# Density and mean nearest-neighbour distance of crystals that contain silicon, calculated values

We report the density and mean nearest-neighbour distance of 13 crystals that contain silicon. Each value was calculated with PBEsol, as implemented in VASP 6.6.1.

```
crystal             density (g/cm³)  mean nearest-neighbour distance (Å)
HfAuSiP (P4/nmm)             10.947                                 2.65
VW3Si8 (C2/m)                 8.686                                 2.57
Ti2SiGe (C222)                5.094                                 2.50
Ni3PtSi8 (Cmmm)               5.967                                 2.35
Ni3RuSiGe3 (Pm)               8.243                                 2.34
Co2Ni6Si3Ge (P3m1)            8.076                                 2.31
Fe3RuSi4 (R3)                 6.994                                 2.29
CoSi (P6_3/mmc)               5.018                                 2.22
AlGaSiO (P3m1)                3.323                                 2.06
TiSi2O6 (I4/mmm)              4.455                                 1.99
Si4GeSn2C5 (Cm)               4.973                                 1.99
ZnSiN2 (P-6m2)                5.021                                 1.92
SiGeSn2O8 (Pmmm)              6.136                                 1.91
```

Values of the mean nearest-neighbour distance lie between 1.91 Å, for SiGeSn2O8, and 2.65 Å, for HfAuSiP. A larger mean nearest-neighbour distance is, in most cases, accompanied by a higher density. Compared with SiGeSn2O8, CoSi has a larger mean nearest-neighbour distance (2.22 Å against 1.91 Å) but a lower density (5.018 g/cm³ against 6.136 g/cm³), contrary to the trend. A further exception involves Ti2SiGe and Co2Ni6Si3Ge: Ti2SiGe has the larger mean nearest-neighbour distance (2.50 Å against 2.31 Å for Co2Ni6Si3Ge), while its density (5.094 g/cm³) is lower than that of Co2Ni6Si3Ge (8.076 g/cm³).